**Crystals that contain zinc and their shear modulus and Debye temperature**

This table covers 11 crystals that contain zinc. Their shear modulus and Debye temperature were calculated with PBEsol+D3(BJ) using SIESTA 5.4.2. Being fixed by the formula, the mean atomic mass is listed for reference and was not calculated.

| crystal | structure | shear modulus (GPa) | mean atomic mass (u) | elastic Debye temperature (K) |
|---|---|---|---|---|
| ZnSnO3 | R32 | 61.71 | 46.4 | 448.6 |
| Zn4SeS3 | P-43m | 33.49 | 54.6 | 333.5 |
| MgZnGe2As4 | I-4 | 30.49 | 66.8 | 294.7 |
| Zn4TeSeS2 | P-42m | 27.14 | 66.5 | 277.0 |
| Zn4CdSe3S2 | I-4m2 | 26.17 | 67.5 | 270.5 |
| MgZnIn4S8 | F-43m | 24.74 | 57.5 | 284.6 |
| Zn5Te2S3 | I-4m2 | 24.62 | 67.8 | 262.2 |
| CdZnS2 | P-4m2 | 23.50 | 60.5 | 270.0 |
| Zn4Te2SeS | P-42m | 22.93 | 78.5 | 238.0 |
| ZnSe | zinc blende | 22.78 | 72.2 | 244.0 |
| Zn2HgTe2Se | I-4m2 | 16.54 | 110.9 | 175.0 |

A higher Debye temperature goes, on the whole, with a higher shear modulus. Against the trend, MgZnIn4S8 combines a higher Debye temperature than Zn4TeSeS2 (284.6 K versus 277.0 K) with a lower shear modulus (24.74 GPa versus 27.14 GPa). In this set the shear modulus is highest for ZnSnO3 (61.71 GPa) and lowest for Zn2HgTe2Se (16.54 GPa).